Each row gives the calculated elastic constant C12, elastic constant C11 and mean nearest-neighbour distance of one of 13 crystals of space group R3m (GFN1-xTB, tblite).

| crystal | C12 (GPa) | C11 (GPa) | mean nearest-neighbour distance (Å) |
|---|---|---|---|
| BN | 238.8 | 838.5 | 1.446 |
| B2PN | 83.9 | 412.3 | 1.698 |
| B4P3N | 118.6 | 353.9 | 1.831 |
| B5P4N | 116.2 | 344.7 | 1.859 |
| HfSi4C5 | 106.1 | 330.5 | 1.952 |
| Al5B2As5P2 | 66.0 | 129.8 | 2.253 |
| Ge5Sn2C | 61.7 | 102.7 | 2.351 |
| Al5AsP4 | 45.3 | 125.1 | 2.396 |
| Si7Ge3 | 52.8 | 144.5 | 2.436 |
| In4P3N | 49.1 | 102.3 | 2.455 |
| Ga2In5As3P4 | 46.3 | 92.1 | 2.522 |
| AlIn6As2P5 | 51.0 | 93.1 | 2.548 |
| In5As2P3 | 48.1 | 91.6 | 2.592 |

Where the mean nearest-neighbour distance is larger, the elastic constant C12 tends to be lower. AlIn6As2P5 goes against this: its mean nearest-neighbour distance is larger than that of Al5AsP4 (2.548 Å against 2.396 Å), yet its elastic constant C12 is higher (51.0 GPa against 45.3 GPa). At the extremes of elastic constant C12 stand BN with 238.8 GPa and Al5AsP4 with 45.3 GPa.